# Band gap and mean nearest-neighbour distance for a set of crystals of 5 elements

This table summarises the band gap and mean nearest-neighbour distance of 7 crystals of 5 elements. The values are not measured but were calculated with PBE in Quantum ESPRESSO 7.5. It should be kept in mind that the mean atomic mass is determined by the formula, not by the calculations.

```
crystal        structure  band gap (eV)  mean nearest-neighbour distance (Å)  mean atomic mass (u)
Cs2InBiBr4Cl2     I4/mmm            0.9                               3.1049                    98
TiNbAl4CuRu         Pmm2            0.0                               2.6620                    52
Cu2AuAsSe3S           Cm            0.0                               2.3704                    83
SrHfTiPbO6           I-4            2.6                               2.1288                    62
AlPbH2O2F3           P-1            4.5                               1.4911                    36
CsRbCa2Y2Te6        C2/m            1.4                               3.1435                   103
SrCaHf2O4F4           Pm            4.6                               2.1759                    52
```

The table shows a broad tendency for the mean atomic mass to follow the mean nearest-neighbour distance: where the mean nearest-neighbour distance is larger, the mean atomic mass is usually higher too. TiNbAl4CuRu departs from this tendency. Its mean nearest-neighbour distance is larger than that of SrHfTiPbO6 (2.6620 Å against 2.1288 Å), yet its mean atomic mass is lower (52 u against 62 u). The mean nearest-neighbour distance is largest for CsRbCa2Y2Te6, at 3.1435 Å, and smallest for AlPbH2O2F3, at 1.4911 Å.

Whether all of these crystals can actually be made is not something calculations of this kind reveal, and several exist only on paper.